Calculated mean nearest-neighbour distance, formation energy and bulk modulus of crystals that contain arsenic

Calculated with PBE in GPAW, the mean nearest-neighbour distance, formation energy and bulk modulus of 8 crystals that contain arsenic are collected in the table below.

\begin{tabular}{lrrrr}
\hline
crystal & structure & mean nearest-neighbour distance (Å) & formation energy (eV/atom) & bulk modulus (GPa) \\
\hline
Li4ZnCd3As4 & P-43m & 2.669 & -0.488 & 46 \\
Al2BiAs & P3m1 & 2.569 & -0.139 & 50 \\
Ga3InSb2As2 & Cmm2 & 2.596 & -0.204 & 50 \\
GaIn3As4 & P-43m & 2.582 & -0.263 & 52 \\
ZnSnAsP & Cc & 2.460 & -0.202 & 59 \\
Al2In2As3P & Pmm2 & 2.498 & -0.368 & 61 \\
InBSbAs & P3m1 & 2.301 & 0.226 & 63 \\
BeGeAs2 & I-42d & 2.320 & -0.180 & 70 \\
\hline
\end{tabular}

Mean nearest-neighbour distance and formation energy tend to move in opposite directions here, with some exceptions. Against the tendency, Al2BiAs shows a larger mean nearest-neighbour distance than ZnSnAsP (2.569 Å vs. 2.460 Å), while its formation energy is higher (-0.139 eV/atom vs. -0.202 eV/atom). Likewise, Ga3InSb2As2 shows a larger mean nearest-neighbour distance than Al2In2As3P (2.596 Å vs. 2.498 Å), while its formation energy is higher (-0.204 eV/atom vs. -0.368 eV/atom).